# Computed maximum atomic spin moment and maximum gap near the Fermi level across point defects in crystals that contain silicon

This brief covers 14 point defects in crystals that contain silicon. Their maximum atomic spin moment and maximum gap near the Fermi level were calculated with PBE+D3(BJ), run in CP2K 2026.2. Each structure had first been relaxed with PBE.

| crystal | crystal structure | defect | max. spin moment of an atom (μB) | max. gap near the Fermi level (eV) |
|---|---|---|---|---|
| Si2GeN4 | P2_1/m | Ge vacancy, cell of 27 atoms | 0.94 | 2.482 |
| SiO2 | I-42d | middle pair of N dopants, cell of 24 atoms | 0.91 | 5.011 |
| Si5GeN8 | I-4 | C-doped, cell of 28 atoms | 0.81 | 1.975 |
| Al2SiO5 | Pnnm | Sn-doped, cell of 32 atoms | 0.71 | 2.454 |
| SiGeO4 | C222_1 | F interstitial, cell of 25 atoms | 0.59 | 3.442 |
| SiC | wurtzite | C vacancy, cell of 35 atoms | 0.51 | 1.186 |
| ZnSiO3 | R32 | Sb-doped, cell of 40 atoms | 0.48 | 1.351 |
| Mg4Si3SnN8 | C2 | Mg-on-Si antisite (site 2 of 2), cell of 32 atoms | 0.41 | 2.583 |
| Si4GeC5 | Cm | C vacancy (site 3 of 5), cell of 29 atoms | 0.36 | 1.176 |
| Si2N2O | Cmc2_1 | Bi-doped, cell of 30 atoms | 0.28 | 2.805 |
| Si2GeO6 | C2 | Bi-doped, cell of 36 atoms | 0.27 | 2.895 |
| ZnSiN2 | Pna2_1 | Bi-doped, cell of 32 atoms | 0.26 | 1.271 |
| Si3Ge3N8 | R3 | N vacancy (next to 3 Si), cell of 27 atoms | 0.26 | 1.650 |
| Si3N4 | I-43d | Ga-doped, cell of 28 atoms | 0.11 | 3.854 |

The maximum atomic spin moment does not follow the maximum gap near the Fermi level in any clear way here. Of all the entries, the Ge vacancy in Si2GeN4 has the largest maximum atomic spin moment, at 0.94 μB. The smallest maximum atomic spin moment, 0.11 μB, is found for Ga-doped Si3N4.